**Crystals that contain titanium compared by density, mean nearest-neighbour distance and formation energy**

This table gives calculated values of the density, mean nearest-neighbour distance and formation energy for 7 crystals that contain titanium, obtained with r2SCAN in GPAW 26.7.0. The mean atomic mass follows from the formula of each crystal and therefore does not depend on the calculations.

```
crystal    structure  density (g/cm³)  mean atomic mass (u)  mean nearest-neighbour distance (Å)  formation energy (eV/atom)
Ti3Sn       P6_3/mmc              6.1                 65.58                                2.914                     −0.3274
TiW3Si8         Immm              8.4                 68.67                                2.609                     −0.3245
Ti2VWSi8        C222              5.7                 46.27                                2.495                     −0.4299
Hf2Ti4CN       P-3m1              7.9                 71.81                                2.349                     −0.7614
HfTi2SiO8       Immm              5.8                 35.86                                1.877                     −3.2077
TiTaSi4         F222              6.6                 56.86                                2.538                     −0.4893
ZrTiSi2       Pmn2_1              5.0                 48.82                                2.536                     −0.8760
```

The mean nearest-neighbour distance ranges from 1.877 Å for HfTi2SiO8 to 2.914 Å for Ti3Sn. With some exceptions, the crystals with larger mean nearest-neighbour distances are also those with higher formation energies. Compare Ti3Sn (mean nearest-neighbour distance 2.914 Å, formation energy −0.3274 eV/atom) with TiW3Si8 (mean nearest-neighbour distance 2.609 Å, formation energy −0.3245 eV/atom). The mean nearest-neighbour distance is larger for Ti3Sn, but the formation energy is lower, contrary to the tendency.